Calculated Young's modulus, bulk modulus, Poisson's ratio and density of crystals that contain lanthanum

We look at the Young's modulus, bulk modulus, Poisson's ratio and density of 12 crystals that contain lanthanum. The numbers are calculated, not measured. The method is PBE+D3(BJ), and the program is the unnamed code.

```
crystal	Young's modulus (GPa)	bulk modulus (GPa)	Poisson's ratio	density (g/cm³)
Ba2LaNbO6 (C2/m)	115	124	0.345	6.213
LaY3Ge2I4 (Pm)	40	26	0.247	5.344
LaIO (P4/nmm)	57	32	0.207	6.064
La3YI4O4 (I4mm)	56	33	0.215	5.913
La4Te3S3 (R3m)	34	31	0.318	5.307
LaY3I4O4 (I4mm)	59	35	0.219	5.641
LaBiI2O2 (P4mm)	52	33	0.238	6.993
La2GeI2 (C2/m)	35	24	0.259	5.493
LaYGeI2 (P2/m)	38	26	0.254	5.402
LaBiTe2O (P4/nmm)	53	55	0.340	7.176
LaYI2O2 (Imma)	57	34	0.219	5.766
La3YGe2I4 (Pm)	36	25	0.257	5.450
```

- The density and the bulk modulus tend to go together. A higher density mostly comes with a higher bulk modulus.
- Compare La2GeI2 with La4Te3S3. The density of La2GeI2 is higher, 5.493 g/cm³ against 5.307 g/cm³. But the bulk modulus of La2GeI2 is lower, 24 GPa against 31 GPa.
- Of all crystals in the table, LaBiTe2O has the highest density, at 7.176 g/cm³. The lowest density belongs to La4Te3S3, at 5.307 g/cm³.
- Split the table into two groups. The 7 crystals that contain oxygen average 6.252 g/cm³ in density. The rest average 5.399 g/cm³.